### Table of change in volume per atom and distance to the site's neighbours for point defects in crystals that contain aluminium

Below you will find 11 point defects in crystals that contain aluminium, each with its change in volume per atom and distance to the site's neighbours as calculated in VASP with PBEsol.

| crystal | crystal structure | defect | change in volume (%) | mean distance to neighbours (Å) |
|---|---|---|---|---|
| AlGaAsN | P3m1 | 12.5% Ge | 0.84 | 1.9433 |
| ZrAl3 | Cu3Au type | Nb-doped, cell of 32 atoms | −1.01 | 2.8469 |
| Al3Cu4Ru3 | Pm | 25% Pd | 2.75 | 2.6630 |
| Al3InAsN3 | P3m1 | Zn-doped, +3% biaxial strain in the (0001) plane, cell of 32 atoms | −1.45 | 2.0698 |
| Sc2AlIn2N5 | R3m | 25% Sn | 0.70 | 2.2562 |
| AlIn2SbP2 | Imm2 | Si-doped, cell of 30 atoms | −1.77 | 2.5031 |
| YAl2N3 | Cmc2_1 | 8.33% Zn | 0.70 | 2.0160 |
| AlGa2N3 | I-4m2 | P-doped, cell of 30 atoms | 4.11 | 2.2181 |
| AlN | zinc blende | 6.25% Co | 0.25 | 1.9346 |
| Al4SbAs3 | P-43m | Te-doped, cell of 32 atoms | 1.31 | 2.7178 |
| AlIn4As5 | R3m | 20% Si | −0.87 | 2.6025 |

Of the crystals in the table, P-doped AlGa2N3 has the largest change in volume per atom (4.11 %) and Si-doped AlIn2SbP2 the smallest change in volume per atom (−1.77 %). There is no clear pattern linking the distance to the site's neighbours to the change in volume per atom in these data. If you separate out the 4 crystals that contain indium, their mean change in volume per atom is −0.85 %, compared with 1.28 % for the rest.